# Table of distance to the site's neighbours and change in volume per atom for point defects in crystals that contain molybdenum

Calculated values only: distance to the site's neighbours and change in volume per atom of 14 point defects in crystals that contain molybdenum, obtained with GPAW 26.7.0 at the PBE+D3(BJ) level.

| crystal | crystal structure | defect | mean distance to neighbours (Å) | change in volume (%) |
|---|---|---|---|---|
| W2Mo2SeS7 | P3m1 | 25% V | 2.40 | −0.49 |
| MoS2 | P6_3/mmc | W-doped, cell of 24 atoms | 2.40 | 0.11 |
| W3MoS8 | P-6m2 | 11.1% Ta | 2.44 | 0.17 |
| TaMoSe3S | P3m1 | 16.7% P | 2.46 | −1.66 |
| ZrMoS4 | P-6m2 | 25% Nb | 2.48 | 0.84 |
| TaMo3Se3S5 | Pm | 20% Cl | 2.49 | 0.35 |
| NbMoSeS3 | P3m1 | Cl-doped, cell of 24 atoms | 2.52 | −0.48 |
| MoTeS | P-3m1 | As-doped, cell of 24 atoms | 2.53 | 0.08 |
| TaMoSe4 | P-6m2 | Nb-doped, cell of 24 atoms | 2.58 | −0.15 |
| VMoSe2S2 | P3m1 | Bi-doped, cell of 24 atoms | 2.69 | 4.60 |
| Mo4Te2SeS5 | P3m1 | 25% Bi | 2.71 | 8.32 |
| ReMoSeS3 | Pm | 16.7% Cl | 2.72 | 2.46 |
| WMo3Se2S6 | Pm | 8.33% Bi | 2.87 | 2.87 |
| NbMoS4 | P-6m2 | 6.25% Bi | 2.94 | 2.01 |

In general, change in volume per atom and distance to the site's neighbours go up together here, with a few departures. W3MoS8 with 11.1% Ta and Cl-doped NbMoSeS3 go against this: W3MoS8 with 11.1% Ta has the larger change in volume per atom (0.17 % against −0.48 %), yet its distance to the site's neighbours is smaller, 2.44 Å against 2.52 Å.